For 8 crystals of space group P-3m1 that contain hydrogen, the band gap and mean nearest-neighbour distance were calculated with PBEsol, using GPAW 26.7.0, and are given below. Band gaps calculated with PBEsol are usually smaller than measured ones.

| crystal | band gap (eV) | mean nearest-neighbour distance (Å) |
|---|---|---|
| BaB2H2 | 0.000 | 1.4531 |
| Ca2HN | 1.592 | 2.4494 |
| NaLi2H3 | 3.632 | 2.1127 |
| Y2H2C | 0.000 | 2.3235 |
| Ca2MgNi3H9 | 0.000 | 1.8439 |
| K9Te3H2F | 2.961 | 2.8371 |
| Rb4TiPtH12 | 0.832 | 2.0050 |
| BaGa2H2 | 0.000 | 1.9149 |

Crystals with a larger mean nearest-neighbour distance mostly had a larger band gap as well. One counterexample was Ca2HN, whose mean nearest-neighbour distance of 2.4494 Å was larger than that of NaLi2H3, at 2.1127 Å. Its band gap, 1.592 eV, was nevertheless smaller than the 3.632 eV found for NaLi2H3.